For 9 crystals that contain yttrium, the band gap on the k-point mesh and maximum atomic spin moment were calculated with r2SCAN, using VASP 6.6.1, and are collected in the table that follows. Before these calculations, the structures were relaxed with a different method, PBE+U. A gap below 0.1 eV counts as zero.

\begin{tabular}{lrr}
\hline
crystal & gap on the k-point mesh (eV) & max. spin moment of an atom (μB) \\
\hline
Y2V2O7 (Fd-3m) & 0.00 & 1.0 \\
Sr6Y2V4O15 (C2) & 0.87 & 1.8 \\
Y2TiCoO6 (P2\_1/c) & 0.48 & 2.6 \\
YCr4Ni3O12 (Im-3) & 0.00 & 2.7 \\
YSc2CrO6 (Cmc2\_1) & 1.53 & 2.8 \\
Y2Mn3Ag2O10 (I4/mmm) & 0.00 & 2.9 \\
Y4TiFe2O10 (I4/mmm) & 0.00 & 3.7 \\
La2YMn2O7 (Cmcm) & 0.00 & 4.1 \\
YFeTeO6 (P-31c) & 1.58 & 4.2 \\
\hline
\end{tabular}

The maximum atomic spin moment ranges from 1.0 μB for Y2V2O7 to 4.2 μB for YFeTeO6. For these crystals, knowing the band gap on the k-point mesh tells us little about the maximum atomic spin moment.